I computed the density and mean nearest-neighbour distance of 10 crystals of the CsCl type at the MS2 level with GPAW 26.7.0, and the table below summarizes the values. The column with the mean atomic mass is determined by the formula of each crystal rather than by the calculations.

```
crystal	density (g/cm³)	mean atomic mass (u)	mean nearest-neighbour distance (Å)
LuIr	16.9	183.59	2.864
CaHg	7.5	120.33	3.254
MgAu	10.6	110.64	2.824
HfCo	12.7	118.71	2.724
AlPd	7.8	66.70	2.642
MgRh	7.1	63.61	2.681
SrHg	7.7	144.11	3.436
BaHg	7.9	168.96	3.594
YCu	6.2	76.23	2.988
ScPt	11.3	120.02	2.839
```

As a rule, though with some exceptions, I find a larger mean nearest-neighbour distance for crystals whose mean atomic mass is higher. The tendency does not hold for LuIr and CaHg. The mean atomic mass of LuIr is higher (183.59 u, against 120.33 u for CaHg). Its mean nearest-neighbour distance is smaller (2.864 Å, against 3.254 Å). Another exception concerns HfCo and YCu. Although the mean atomic mass of HfCo is higher (118.71 u compared with 76.23 u), its mean nearest-neighbour distance (2.724 Å) is smaller than that of YCu (2.988 Å). Replacing one element by the elements below it in the same group raises the mean nearest-neighbour distance at every step, as the series CaHg 3.254 Å, SrHg 3.436 Å, BaHg 3.594 Å shows. BaHg has the largest mean nearest-neighbour distance in the table, at 3.594 Å, while the smallest mean nearest-neighbour distance, 2.642 Å, belongs to AlPd.